## Density of states near the Fermi level, density and formation energy of crystals that contain strontium

Calculations with TPSS in VASP 6.6.1 provide the density of states near the Fermi level, density and formation energy of 8 crystals that contain strontium, which are given in the table below.

```
crystal	DOS within 0.2 eV of the Fermi level (states/eV per atom)	density (g/cm³)	formation energy (eV/atom)
Sr2TiNbO6 (P4/mmm)	0.22	5.37	-3.0813
Sr2TiIrO6 (P4/mmm)	0.39	6.90	-2.4292
SrGa2 (P6/mmm)	0.45	4.88	-0.5211
Sr2TiRuO6 (P4/mmm)	0.38	5.74	-2.5413
SrRuO3 (cubic perovskite)	0.33	6.31	-1.8055
Sr3GaO (Pm-3m)	0.98	4.25	-1.2607
Sr2PdSe3 (Immm)	0.44	5.24	-1.4264
Sr2PdS3 (Immm)	0.33	4.34	-1.5138
```

A tendency can be seen in the table: a higher density of states near the Fermi level mostly comes with a higher formation energy. An exception is Sr2TiIrO6. Its density of states near the Fermi level of 0.39 states/eV per atom exceeds the 0.33 states/eV per atom of Sr2PdS3, but its formation energy, -2.4292 eV/atom, is lower than that of Sr2PdS3, -1.5138 eV/atom. The density of states near the Fermi level ranges from 0.22 states/eV per atom for Sr2TiNbO6 to 0.98 states/eV per atom for Sr3GaO.